Maximum shift of a host atom and maximum gap near the Fermi level in a set of point defects in crystals that contain germanium

Below you'll find maximum shift of a host atom and maximum gap near the Fermi level of 15 point defects in crystals that contain germanium, as calculated with PBEsol in the unnamed plane-wave code.

| crystal | crystal structure | defect | max. shift of a host atom (Å) | max. gap near the Fermi level (eV) |
|---|---|---|---|---|
| CuIrGeS4 | Imma | Ir-on-Ge antisite, cell of 28 atoms | 0.077 | 0.68 |
| SiGeSn2O8 | P2/m | Si-on-Ge antisite, cell of 48 atoms | 0.090 | 1.47 |
| MgGa2GeN4 | I-4 | Mg vacancy, cell of 39 atoms | 0.093 | 1.43 |
| Si5GeN8 | I-4 | H interstitial, cell of 57 atoms | 0.114 | 3.42 |
| SiGe5N8 | Pm | Ge vacancy (site 1 of 5), cell of 27 atoms | 0.196 | 1.71 |
| Si9Ge | Cm | Ge interstitial, cell of 31 atoms | 0.199 | 0.42 |
| Si2Ge3SnN8 | Pm | Sn-on-Ge antisite (site 3 of 3), cell of 28 atoms | 0.211 | 2.01 |
| SrTiGeO5 | P2_1/c | O vacancy (site 4 of 5), cell of 31 atoms | 0.212 | 2.56 |
| ZrHfGeSnO8 | I-4 | Li interstitial, cell of 25 atoms | 0.247 | 2.91 |
| SiGeSnN4 | Pm | Ge-on-Sn antisite (site 1 of 2), cell of 28 atoms | 0.264 | 1.69 |
| Ge3SnTe2Se2 | P1 | Ge vacancy (site 3 of 3), cell of 31 atoms | 0.283 | 0.34 |
| ScNbGe2O8 | I-4 | O vacancy (site 1 of 2), cell of 23 atoms | 0.289 | 1.48 |
| Sr3GeO5 | P-43m | Sr vacancy, cell of 35 atoms | 0.295 | 2.95 |
| Ge2BiSbTe5 | P1 | Sb vacancy (site 2 of 2), cell of 35 atoms | 0.579 | 0.20 |
| GeO2 | P4_2/mnm | O interstitial, cell of 49 atoms | 0.580 | 1.67 |

For these crystals, knowing the maximum shift of a host atom tells you little about the maximum gap near the Fermi level. Of all entries, the H interstitial in Si5GeN8 shows the largest maximum gap near the Fermi level, 3.42 eV, and the Sb vacancy in Ge2BiSbTe5 the smallest, 0.20 eV.